HSE03 calculations in the unnamed plane-wave code gave the minimum direct gaps listed here for 17 crystals of three elements. The structures were relaxed beforehand with PBE, a different method. Mean atomic mass is fixed by the formula and is not a result of the calculations.

```
crystal                minimum direct gap (eV)  mean atomic mass (u)
TaFeSb (half-Heusler)                     2.19                 119.5
ZrCoSb (half-Heusler)                     2.30                  90.6
Cs2BaSi4 (Ima2)                           1.61                  73.6
HfWO5 (Pmn2_1)                            2.03                  63.2
ZrSn3S8 (R-3m)                            1.40                  58.7
GaInN2 (I-42d)                            1.16                  53.1
Al2In3N5 (R3m)                            1.21                  46.8
K2BaSi4 (Ima2)                            1.65                  46.8
Cr2MoSi6 (C222)                           1.14                  40.9
YCoO3 (Pnma)                              2.90                  39.2
AlGa2N3 (R3)                              3.46                  34.7
TiSe2O6 (P2_1/c)                          3.80                  33.5
NaNbO3 (R-3)                              5.35                  32.8
ZrTi3O8 (C222)                            3.49                  30.2
ZrTi3O8 (P2/m)                            3.26                  30.2
Sc2AlN3 (R3)                              3.31                  26.5
KAlF4 (I-4m2)                             8.33                  23.7
```

The largest minimum direct gap belongs to KAlF4 at 8.33 eV, the smallest minimum direct gap to Cr2MoSi6 at 1.14 eV. Crystals with a higher mean atomic mass mostly have a smaller minimum direct gap. One exception is TaFeSb compared with Cr2MoSi6: a higher mean atomic mass (119.5 u against 40.9 u), but a larger minimum direct gap (2.19 eV against 1.14 eV). ZrCoSb also deviates. Its mean atomic mass of 90.6 u is higher than the 46.8 u of Al2In3N5, but its minimum direct gap of 2.30 eV is larger than the 1.21 eV of Al2In3N5. The 3 crystals that contain silicon have a mean minimum direct gap of 1.47 eV, the others one of 3.16 eV.